**Calculated volume per atom, density and formation energy of crystals of space group Cmmm that contain rhodium**

The table holds volume per atom, density and formation energy for 9 crystals of space group Cmmm that contain rhodium. The values come from PBEsol calculations run in VASP. The formula alone determines the mean atomic mass given in the table.

```
crystal,volume per atom (Å³),density (g/cm³),formation energy (eV/atom),mean atomic mass (u)
Ag3Rh,15.710,11.27,0.1751,106.63
Ti2Al2CoNiRh2,13.101,7.50,-0.7142,59.14
AuRh3,14.335,14.64,0.1795,126.43
RhWS2O2,14.047,7.54,-0.8896,63.81
AgRh,15.119,11.57,0.3164,105.39
Al8CoRh2IrRu4,12.976,8.61,-0.8077,67.32
YNiRh4,15.636,9.90,-0.2829,93.21
CuAg2Rh,14.559,10.90,0.2012,95.55
Al8Ni5Cu2Rh,12.215,6.28,-0.6137,46.21
```

The largest volume per atom in the table belongs to Ag3Rh (15.710 Å³), the smallest to Al8Ni5Cu2Rh (12.215 Å³). Where the mean atomic mass is higher, the volume per atom is mostly larger too. The tendency fails for AuRh3 and YNiRh4. Although AuRh3 has the higher mean atomic mass (126.43 u against 93.21 u), its volume per atom is smaller (14.335 Å³ against 15.636 Å³). Mean volume per atom: 12.764 Å³ for the 3 crystals that contain aluminium, 14.901 Å³ for the rest.